Each row of the table is one of 9 germanium-doped crystals, and the columns give the substitution energy, change in volume per atom and density of states near the Fermi level. These values were obtained by calculation with PBEsol in the unnamed plane-wave code.

| crystal | crystal structure | defect | substitution energy (eV) | change in volume (%) | DOS within 0.4 eV of the Fermi level (states/eV per atom) |
|---|---|---|---|---|---|
| Pd | fcc | Ge-doped, cell of 27 atoms | −1.8 | −0.172 | 1.49 |
| Ir | fcc | Ge-doped, cell of 27 atoms | 0.5 | 0.079 | 0.91 |
| Fe | bcc | Ge-doped, cell of 32 atoms | −0.6 | 0.784 | 0.91 |
| V2GaC | P6_3/mmc | Ge-doped, cell of 32 atoms | 0.0 | −0.154 | 0.57 |
| Nb2C | CdI2 type | Ge-doped, cell of 27 atoms | 3.8 | 3.623 | 0.55 |
| MoN | P6_3/mmc | Ge-doped, cell of 32 atoms | 3.1 | 1.257 | 0.40 |
| WSi2 | I4/mmm | Ge-doped, cell of 27 atoms | 5.0 | 2.071 | 0.23 |
| GaInSb2 | R3m | Ge-doped, cell of 32 atoms | 0.7 | −0.468 | 0.13 |
| AlB2 | P6/mmm | Ge-doped, cell of 24 atoms | 2.2 | 2.668 | 0.12 |

A crystal with a higher substitution energy will, more often than not, also have a larger change in volume per atom. Not every pair follows this rule. Ge-doped GaInSb2 has a higher substitution energy than Ge-doped Fe (0.7 eV against −0.6 eV), yet its change in volume per atom is smaller: −0.468 % against 0.784 %. Scanning the change in volume per atom column, you will find the largest value for Ge-doped Nb2C, at 3.623 %, and the smallest for Ge-doped GaInSb2, at −0.468 %.